This table gives calculated values of the mean nearest-neighbour distance and surface energy for 11 films that contain mercury. All calculations were carried out with MACE-MPA-0 in MACE.

| crystal | crystal structure | film | mean nearest-neighbour distance (Å) | surface energy (J/m²) |
|---|---|---|---|---|
| Sr3Hg2(100) | P4/mbm | 4.6 Å | 3.1955 | 0.429 |
| HgPd2Pt(010) | C2/m | 8.7 Å | 2.7402 | 1.276 |
| HgSe(110) | zinc blende | 6.6 Å | 2.6542 | 0.148 |
| AlInHgO4(11-20) | R3m | 8.4 Å | 1.9488 | 0.599 |
| Al4NiHg(11-20) | R-3m | 4.1 Å | 2.4694 | 0.946 |
| CdHg4S5(100) | I-4m2 | 6.4 Å | 2.5369 | 0.226 |
| Mg2Hg(100) | Pnma | 6.1 Å | 2.8976 | 0.594 |
| HgGeSb2(11-20) | R3m | 9.0 Å | 2.7061 | 0.209 |
| ZnCdHgTe3(010) | Cm | 9.2 Å | 2.7122 | 0.134 |
| HgZnTe2(11-20) | R3m | 6.7 Å | 2.6931 | 0.128 |
| ZnHg4S5(11-20) | R3m | 6.2 Å | 2.4724 | 0.197 |

In this table there is no clear relation between the surface energy and the mean nearest-neighbour distance.